## Films that contain iron: maximum atomic spin moment, work function and density of states near the Fermi level

Quantum ESPRESSO calculations at the PBEsol level gave the maximum atomic spin moment, work function and density of states near the Fermi level of the 12 films that contain iron listed here.

```
crystal,crystal structure,film,max. spin moment of an atom (μB),work function (eV),DOS within 0.2 eV of the Fermi level (states/eV per atom)
FeNi3Si4(001),–,"9 Å, Fe at the surface",0.9,4.62,0.472
FeSiGe(010),Ima2,8.5 Å,1.2,4.89,0.621
FeB(001),Cmcm,8.9 Å,1.7,5.14,0.779
Fe3Co2(001),I4/mmm,21.1 Å,2.9,4.10,0.823
FeGe(10-10),P6/mmm,7.1 Å,2.2,4.60,0.828
InFe2Sb(100),P2_1,5.0 Å,2.4,4.28,0.886
Fe3Co(100),Pmma,4.0 Å,2.8,4.88,1.050
FeCo(001),P2/c,5.7 Å,2.8,4.51,1.067
MnFeTe2(10-10),P-3m1,3.5 Å,3.7,4.57,1.098
Fe2Pd7(311),–,"10 Å, Fe at the surface",3.2,4.30,1.103
FeCo6(11-20),R-3m,4.9 Å,2.9,4.46,1.160
Fe3Se2S(10-10),–,"10 Å, S at the surface",2.4,5.21,1.176
```

Maximum atomic spin moment and density of states near the Fermi level mostly rise together here. Compare Fe3Co2(001) and Fe3Se2S(10-10): the maximum atomic spin moment is 2.9 μB against 2.4 μB, the density of states near the Fermi level 0.823 states/eV per atom against 1.176 states/eV per atom, so Fe3Co2(001) combines a larger maximum atomic spin moment with a density of states near the Fermi level that is lower. The highest density of states near the Fermi level belongs to Fe3Se2S(10-10), the lowest to FeNi3Si4(001).